Maximum atomic spin moment and maximum gap near the Fermi level of point defects in crystals that contain nitrogen: Calculated Values

This table covers 7 point defects in crystals that contain nitrogen. Their maximum atomic spin moment and maximum gap near the Fermi level come from BLYP calculations run in SIESTA. The crystal structures were relaxed beforehand with PBEsol.

```
crystal  crystal structure                                                                 defect  max. spin moment of an atom (μB)  max. gap near the Fermi level (eV)
Li4NCl                C2/m  Pb-doped, −1.5% biaxial strain in the (10-10) plane, cell of 24 atoms                               0.4                                0.38
InAlN2                P3m1                                           In vacancy, cell of 35 atoms                               0.6                                0.73
LiH2N                  I-4                                              S-doped, cell of 32 atoms                               0.4                                0.95
Sc4InN5               I4/m                                           Sc vacancy, cell of 29 atoms                               0.2                                1.35
Al5BN6                  R3                                       B interstitial, cell of 49 atoms                               0.5                                1.48
Si2N2O              Cmc2_1                                             Sb-doped, cell of 30 atoms                               0.3                                2.39
Si3N4               P6_3/m                                           Si vacancy, cell of 27 atoms                               0.8                                3.56
```

The maximum gap near the Fermi level ranges from 0.38 eV for Pb-doped Li4NCl to 3.56 eV for the Si vacancy in Si3N4. Sorting by the maximum gap near the Fermi level leaves the maximum atomic spin moment without a clear pattern.